**Results for crystals that contain phosphorus: heat capacity at 300 K, density and elastic constant C33**

For 12 crystals that contain phosphorus, the heat capacity at 300 K, density and elastic constant C33 come from calculations with PET-OMAD-S in UPET 0.3.1. The table collects them.

```
crystal    structure  isobaric heat capacity at 300 K (J/(K·mol of atoms))  density (g/cm³)  C33 (GPa)
Al2GaP3         P3m1                                                  21.2             2.95     156.76
SrP            P-62m                                                  23.8             3.59      86.83
InB3P4         I-42m                                                  17.8             3.93     210.56
GaP         wurtzite                                                  22.1             4.16     165.23
AlIn2AsP2      I-4m2                                                  22.5             4.45      92.29
GaInP2          P3m1                                                  22.4             4.50     149.24
Ga2AsP          P3m1                                                  22.8             4.77     148.59
GaInAsP          R3m                                                  23.0             5.01     127.71
InBPN            R3m                                                  17.7             5.16     298.89
BaZn2P2       I4/mmm                                                  24.0             5.34      92.45
CuPN2          I-42d                                                  16.5             5.38     337.46
In4SbAs2P      P-42m                                                  23.7             5.45      71.89
```

Of all crystals in the table, BaZn2P2 has the highest heat capacity at 300 K and CuPN2 the lowest. The heat capacity at 300 K and the elastic constant C33 tend to move in opposite directions. A higher heat capacity at 300 K usually comes with a lower elastic constant C33.

Compare GaInAsP with AlIn2AsP2. The heat capacity at 300 K is 23.0 J/(K·mol of atoms) for GaInAsP and 22.5 J/(K·mol of atoms) for AlIn2AsP2. The elastic constant C33 is 127.71 GPa for GaInAsP and 92.29 GPa for AlIn2AsP2, so it is higher for the crystal with the higher heat capacity at 300 K. The 4 crystals that contain arsenic have a mean heat capacity at 300 K of 23.0 J/(K·mol of atoms). The others have a mean of 20.7 J/(K·mol of atoms).